The following table collects calculated values of the Debye temperature, formation energy and Poisson's ratio for 8 crystals of three elements. Each value was obtained with rev-vdW-DF2, as implemented in VASP.

| crystal | elastic Debye temperature (K) | formation energy (eV/atom) | Poisson's ratio |
|---|---|---|---|
| Sb2Te3Se2 (Cm) | 126 | 0.002 | 0.250 |
| HgGeSe (P3m1) | 109 | -0.116 | 0.334 |
| Ta3AlC (Pm-3m) | 103 | -0.121 | 0.484 |
| Ge2TeSe (P4/mmm) | 301 | -0.134 | 0.191 |
| Sb2TeSe2 (C2/m) | 204 | -0.234 | 0.245 |
| Cd3Te2Se (P-3m1) | 199 | -0.334 | 0.321 |
| B3PN2 (Cm) | 975 | -0.692 | 0.238 |
| PbTiO3 (P4mm) | 349 | -2.549 | 0.252 |

Crystals with a higher Poisson's ratio tend to have a lower Debye temperature. PbTiO3 and Sb2TeSe2 run against this tendency. PbTiO3 has the higher Poisson's ratio (0.252 against 0.245), yet its Debye temperature is higher (349 K against 204 K). The Poisson's ratio ranges from 0.191 for Ge2TeSe to 0.484 for Ta3AlC.